Results for crystals of space group R3m that contain carbon: densities of states near the Fermi level

Listed below are 7 crystals of space group R3m that contain carbon together with their densities of states near the Fermi level, as calculated with MS2 using VASP. The structures were taken from an earlier relaxation with PBEsol. The column with the mean atomic mass is derived from the formula and not from any calculation.

```
crystal  mean atomic mass (u)  DOS within 0.2 eV of the Fermi level (states/eV per atom)
HfVCN                    63.9                                                      0.423
HfMoCN                   75.1                                                      0.364
HfWCN                    97.1                                                      0.294
HfCrCN                   64.1                                                      0.273
GeSn2C2                  66.8                                                      0.226
GePb2C2                 102.2                                                      0.193
Si2GeC2                  30.6                                                      0.122
```

Here the density of states near the Fermi level varies without clear regard to the mean atomic mass. When one element is exchanged for the next member further down its group, as in HfCrCN 0.273 states/eV per atom, HfMoCN 0.364 states/eV per atom, HfWCN 0.294 states/eV per atom, the density of states near the Fermi level changes direction along the way.

Calculations of this kind do not show whether all of these crystals can be made, and some of them exist only on paper.